### Computed change in volume per atom and distance to the site's neighbours of point defects in crystals that contain hydrogen

Using GPAW 26.7.0 at the PBEsol level, we obtain the change in volume per atom and distance to the site's neighbours of 10 point defects in crystals that contain hydrogen, listed in the table.

```
crystal	crystal structure	defect	change in volume (%)	mean distance to neighbours (Å)
MoH	P4_2/mmc	12.5% F	6.372	2.06
ScTaH2	Pmmm	25% Bi, −0.75% biaxial strain in the (001) plane	4.473	2.45
TiH2	fluorite	F-doped, cell of 24 atoms	4.213	2.01
LiAlH4	P-43m	Cd-doped, cell of 48 atoms	1.155	1.80
LuH2	I4/mmm	Y-doped, −2% biaxial strain in the (001) plane, cell of 24 atoms	0.890	2.18
NaZnH3	cubic perovskite	Cd-doped, cell of 40 atoms	0.746	2.60
BaGa2H2	P-3m1	Al-doped, cell of 30 atoms	0.378	1.71
K3ZnH5	I4/mcm	Ba-doped, cell of 36 atoms	-0.177	2.89
RbKH2	P4/mmm	12.5% O	-2.757	3.10
ScHF2	P4/mmm	25% O	-4.563	1.50
```

In this table the distance to the site's neighbours and the change in volume per atom show no clear relation. The largest value of the distance to the site's neighbours belongs to RbKH2 with 12.5% O (3.10 Å) and the smallest to ScHF2 with 25% O (1.50 Å).